## Density of states near the Fermi level and Fermi velocity for a set of crystals of two elements

The table below lists the density of states near the Fermi level and Fermi velocity of 19 crystals of two elements, all calculated with PBEsol in GPAW 26.7.0. The geometries used here come from an earlier relaxation with LDA.

```
crystal    structure  DOS within 0.2 eV of the Fermi level (states/eV per atom)  mean Fermi velocity (×10⁵ m/s)
Fe3Rh           R-3m                                                       0.91                             3.7
Co2Pd      CdI2 type                                                       0.81                             4.0
HgPd          P4/mmm                                                       0.25                            10.0
MoP          WC type                                                       0.38                             6.3
TiMo       CsCl type                                                       1.61                             4.5
PdSi       CsCl type                                                       0.33                             9.0
MnFe       CsCl type                                                       1.07                             3.2
NbGe2         I4/mmm                                                       0.30                             7.0
WAs           I4_1md                                                       0.62                             4.2
CeTe       CsCl type                                                       3.84                             1.0
TaC      zinc blende                                                       0.36                             6.9
ScSb       rock salt                                                       0.18                             7.1
CoSi2       fluorite                                                       0.33                             7.6
TiMo            Cmmm                                                       1.07                             4.9
LaSe       rock salt                                                       0.58                             7.0
W2N             R-3m                                                       0.54                             4.1
NbAs2         I4/mmm                                                       0.45                             8.2
NbSi2         I4/mmm                                                       0.31                             6.7
TiMo            R-3m                                                       1.17                             4.3
```

As a rough rule in this table, the density of states near the Fermi level is lower for crystals whose Fermi velocity is higher, although not every pair follows it. The trend breaks for NbAs2 relative to NbSi2, where a higher Fermi velocity (8.2 ×10⁵ m/s rather than 6.7 ×10⁵ m/s) comes with a density of states near the Fermi level that is higher, namely 0.45 states/eV per atom rather than 0.31 states/eV per atom. Likewise, the Fermi velocity of TiMo (CsCl type) is higher than that of Fe3Rh (4.5 ×10⁵ m/s compared with 3.7 ×10⁵ m/s), although its density of states near the Fermi level (1.61 states/eV per atom) is higher than the 0.91 states/eV per atom found for Fe3Rh. CeTe has the highest density of states near the Fermi level in the table at 3.84 states/eV per atom, while ScSb has the lowest at 0.18 states/eV per atom.